## The density of states near the Fermi level and Fermi velocity of crystals that contain silver

Here the calculated density of states near the Fermi level and Fermi velocity are shown for 12 crystals that contain silver. The values come from PBEsol calculations carried out in FLEUR. Before these calculations, the structures had been relaxed with a different method, PBE. No calculation is involved in the mean atomic mass, which is obtained from the formula.

```
crystal   structure  mean atomic mass (u)  DOS within 0.2 eV of the Fermi level (states/eV per atom)  mean Fermi velocity (×10⁵ m/s)
Al2CuAg       P-6m2                  56.3                                                       0.25                           8.884
CoCu2Ag        P2/m                  73.5                                                       0.86                           2.898
CaAg           Cmcm                  74.0                                                       0.59                           5.598
NiCuAgSn      F-43m                  87.2                                                       0.42                           7.952
Cu2AgSn       F-43m                  88.4                                                       0.24                          11.200
ZnAg2        I4/mmm                  93.7                                                       0.29                          11.407
YAg3          Fm-3m                 103.1                                                       0.60                           6.098
AgAuO        P4/mmm                 106.9                                                       0.24                           7.522
ZnAgPt2      P4/mmm                 140.9                                                       0.35                           9.004
Hf2CdAg        P4mm                 144.3                                                       0.38                           5.256
AgW            Cmmm                 145.9                                                       0.70                           5.593
Hf2Ag        I4/mmm                 155.0                                                       0.42                           4.571
```

Across most of the table, the crystals with a higher density of states near the Fermi level are the ones with a lower Fermi velocity. This does not hold for YAg3 and Hf2CdAg. Although YAg3 has the higher density of states near the Fermi level of the two (0.60 states/eV per atom against 0.38 states/eV per atom), its Fermi velocity is higher, at 6.098 ×10⁵ m/s against 5.256 ×10⁵ m/s. Looking at the Fermi velocity column, ZnAg2 comes out on top with 11.407 ×10⁵ m/s and CoCu2Ag at the bottom with 2.898 ×10⁵ m/s.